# Values of density, lattice parameter a and Poisson's ratio for crystals with the antifluorite structure

Listed here are the density, lattice parameter a and Poisson's ratio of 9 crystals with the antifluorite structure. Each value was computed with PET-MAD-S 1.6 in UPET 0.3.1.

| crystal | density (g/cm³) | a (Å) | Poisson's ratio |
|---|---|---|---|
| Be2C | 2.46 | 4.3263 | 0.0587 |
| Mg2C | 2.50 | 5.4395 | 0.1802 |
| Al2Pt | 8.00 | 5.9141 | 0.3790 |
| Ga2Pt | 10.56 | 5.9484 | 0.4596 |
| Zn2Ge | 6.34 | 5.9741 | 0.3415 |
| Al2Au | 7.61 | 6.0281 | 0.3313 |
| Ga2Au | 9.88 | 6.0923 | 0.3996 |
| In2Pt | 10.72 | 6.4076 | 0.3849 |
| In2Au | 9.97 | 6.5742 | 0.3890 |

In general, the higher the density, the higher the Poisson's ratio. Compare In2Pt and Ga2Au. The density is higher for In2Pt (10.72 g/cm³) than for Ga2Au (9.88 g/cm³). The Poisson's ratio is lower for In2Pt (0.3849) than for Ga2Au (0.3996). The mean Poisson's ratio is 0.4078 for the 3 crystals that contain platinum and 0.2834 for the rest.